### Table of volume per atom, density and minimum direct gap for crystals that contain magnesium

For this part of the report, 11 crystals that contain magnesium were calculated with PBE+D3 in SIESTA 5.4.2, and their volume per atom, density and minimum direct gap are given in the table. No calculation was needed for the mean atomic mass, as it was obtained from the formula of each crystal.

\begin{tabular}{lrrrrr}
\hline
crystal & structure & volume per atom (Å³) & mean atomic mass (u) & density (g/cm³) & minimum direct gap (eV) \\
\hline
MgH2O2 & P-3m1 & 7.86 & 11.7 & 2.463 & 4.51 \\
Mg2SiO4 & P-3m1 & 10.69 & 20.1 & 3.123 & 4.60 \\
Mg3Al2O6 & R3m & 10.74 & 20.3 & 3.134 & 3.56 \\
CaMgF4 & Pmn2\_1 & 11.50 & 23.4 & 3.378 & 6.34 \\
MgZnCdO3 & P3m1 & 13.58 & 41.7 & 5.097 & 0.57 \\
LiMgP & half-Heusler & 17.85 & 20.7 & 1.929 & 2.54 \\
Mg2SeS & R3m & 24.70 & 39.9 & 2.683 & 2.78 \\
MgBr2 & CdI2 type & 26.89 & 61.4 & 3.790 & 4.45 \\
MgZnPI & P3m1 & 28.39 & 61.9 & 3.619 & 0.96 \\
BaCaMg4Sb4 & P2/m & 30.14 & 76.2 & 4.197 & 1.01 \\
MgZnHgTe3 & P3m1 & 32.77 & 112.2 & 5.685 & 0.65 \\
\hline
\end{tabular}

I found that a higher density usually went together with a higher mean atomic mass. The trend was broken by Mg2SiO4 and LiMgP: although the density of Mg2SiO4 (3.123 g/cm³) was higher than that of LiMgP (1.929 g/cm³), its mean atomic mass (20.1 u) was lower than that of LiMgP (20.7 u). The volume per atom explained why LiMgP was less dense than Mg2SiO4 despite its heavier atoms: it was 17.85 Å³ for LiMgP against 10.69 Å³ for Mg2SiO4. Splitting the table into the 3 crystals that contain zinc and the rest gave a mean density of 4.800 g/cm³ for the first group and 3.087 g/cm³ for the second.